# Mean nearest-neighbour distance and minimum optical phonon frequency of crystals of space group P-6m2

Values of mean nearest-neighbour distance and minimum optical phonon frequency for 6 crystals of space group P-6m2 are given below. They were computed with UPET using PET-OMAD-S.

<table>
<tr><th>crystal</th><th>mean nearest-neighbour distance (Å)</th><th>min. optical phonon at Γ (cm⁻¹)</th></tr>
<tr><td>Mg4CuAs3</td><td>2.6420</td><td>-138.13</td></tr>
<tr><td>AlGaIn2S6</td><td>2.4337</td><td>-130.65</td></tr>
<tr><td>Mg4AgAs3</td><td>2.7092</td><td>-114.71</td></tr>
<tr><td>Mg4AuAs3</td><td>2.6922</td><td>-66.39</td></tr>
<tr><td>Al5Hg</td><td>2.8589</td><td>14.81</td></tr>
<tr><td>ScTi6Ta</td><td>2.8638</td><td>70.33</td></tr>
</table>

Crystals with a higher minimum optical phonon frequency tend to have a larger mean nearest-neighbour distance. AlGaIn2S6 departs from the tendency relative to Mg4CuAs3: minimum optical phonon frequency -130.65 cm⁻¹ against -138.13 cm⁻¹, mean nearest-neighbour distance 2.4337 Å against 2.6420 Å. Its mean nearest-neighbour distance is thus smaller although its minimum optical phonon frequency is higher.

Minimum optical phonon frequency ranges from -138.13 cm⁻¹ for Mg4CuAs3 to 70.33 cm⁻¹ for ScTi6Ta. For the 3 entries that contain magnesium, the mean minimum optical phonon frequency is -106.41 cm⁻¹. It is -15.17 cm⁻¹ for all other entries. In the series Mg4CuAs3 -138.13 cm⁻¹, Mg4AgAs3 -114.71 cm⁻¹, Mg4AuAs3 -66.39 cm⁻¹, one element is replaced by the next heavier member of its group, and minimum optical phonon frequency rises at each step.

Negative values in the phonon frequency table denote imaginary frequencies. A structure with an imaginary frequency is not stable in the given form.